Results for films that contain oxygen: ionisation energy, electron affinity and minimum direct gap

Listed below are 11 films that contain oxygen together with their ionisation energy, electron affinity and minimum direct gap. These quantities were computed with HSE06, and the calculations were run in VASP. The atomic positions and cell shapes were taken from earlier relaxations carried out with r2SCAN.

```
crystal        crystal structure    film  ionisation energy (eV)  electron affinity (eV)  minimum direct gap (eV)
PbO2(010)                   Pbcn  11.9 Å                    8.44                     7.3                    1.287
K2O(110)            antifluorite   4.5 Å                    2.91                     1.2                    1.723
CdO(001)               rock salt  14.1 Å                    5.71                     4.8                    2.321
SnO2(0001)                P3_221  10.4 Å                    8.51                     5.1                    3.390
WO3(100)                  P4/ncc   7.9 Å                    9.70                     6.2                    3.476
ScInO3(11-20)               P3m1   8.4 Å                    6.80                     3.3                    3.632
TiGeO4(001)               P2_1/c   9.8 Å                    7.91                     4.3                    3.636
LaCuO2(11-20)               R-3m   3.9 Å                    5.12                     1.4                    3.729
MgZnO2(11-20)                R3m   4.9 Å                    6.53                     2.9                    3.758
TiO2(010)                   Pbca   9.2 Å                    8.93                     4.8                    4.130
CaWO4(101)                I4_1/a   9.5 Å                    7.12                     1.3                    5.798
```

A larger electron affinity is, for the most part, accompanied by a higher ionisation energy. CdO(001) and CaWO4(101) do not follow the tendency. The electron affinity is 4.8 eV for CdO(001) and 1.3 eV for CaWO4(101), so larger for CdO(001), while the ionisation energy of CdO(001) (5.71 eV) is lower than that of CaWO4(101) (7.12 eV). Among the crystals in the table, WO3(100) has the highest ionisation energy, at 9.70 eV, and K2O(110) has the lowest ionisation energy, at 2.91 eV.